**Films that contain niobium: density of states near the Fermi level and work function**

Using VASP with LDA, we calculated the density of states near the Fermi level and work function of 11 films that contain niobium. The results are tabulated here. All structures had previously been relaxed at the PBEsol level.

```
crystal	crystal structure	film	DOS within 0.2 eV of the Fermi level (states/eV per atom)	work function (eV)
Ta2NbC3(10-10)	P-3m1	5.4 Å	0.4	4.550
NbWMo(001)	–	10 Å, Mo at the surface	1.5	4.189
NbN(11-20)	WC type	8.8 Å	0.5	4.331
TaNb2C3(001)	I4/mmm	20.0 Å	0.3	3.954
NbPS(001)	Immm	17.8 Å	0.4	5.304
TiNbMo2(010)	–	9 Å, Nb at the surface	1.0	4.931
NbMo2(100)	Fmmm	7.9 Å	1.0	4.276
TiNbSi4(110)	F222	4.1 Å	0.8	4.393
NbO(110)	–	10 Å, Nb at the surface	0.6	3.430
Nb2C(10-10)	CdI2 type	5.4 Å	1.1	3.676
NbMo(010)	Cmmm	18.2 Å	0.8	4.766
```

The highest density of states near the Fermi level in the table belongs to NbWMo(001) (1.5 states/eV per atom), the lowest to TaNb2C3(001) (0.3 states/eV per atom). No clear relation between density of states near the Fermi level and work function is apparent in this table. On average, density of states near the Fermi level is 1.1 states/eV per atom for the 4 crystals that contain molybdenum and 0.6 states/eV per atom for the rest.